# Ionisation energy and band gap for a set of films with (010) faces

Calculated values of ionisation energy and band gap are reported here for 9 films with (010) faces. All calculations used LDA as implemented in CP2K.

| crystal | crystal structure | film | ionisation energy (eV) | band gap (eV) |
|---|---|---|---|---|
| AlIn3As4(010) | Cm | 6.3 Å | 5.11 | 0.3 |
| AlGa2N3(010) | Immm | 8.3 Å | 4.76 | 0.8 |
| Ga3As2P(010) | Imm2 | 11.8 Å | 5.02 | 0.9 |
| AlGa2In2As5(010) | Cm | 8.2 Å | 5.08 | 1.0 |
| Sc2InN3(010) | Immm | 4.5 Å | 4.46 | 1.4 |
| AlIn2P3(010) | Cc | 7.0 Å | 5.54 | 1.5 |
| Zn3Hg2SeS4(010) | Imm2 | 4.0 Å | 5.31 | 1.6 |
| ZnCdSe2(010) | Pmc2_1 | 7.2 Å | 5.67 | 1.6 |
| NaNO2(010) | Imm2 | 8.1 Å | 6.40 | 1.7 |

NaNO2(010) has the highest ionisation energy, at 6.40 eV. Sc2InN3(010) has the lowest, at 4.46 eV. The data show a tendency for ionisation energy to increase with band gap: entries with a larger band gap mostly have a higher ionisation energy. Sc2InN3(010) and AlIn3As4(010) do not follow this tendency. Sc2InN3(010) has the larger band gap (1.4 eV against 0.3 eV), but its ionisation energy is lower (4.46 eV against 5.11 eV).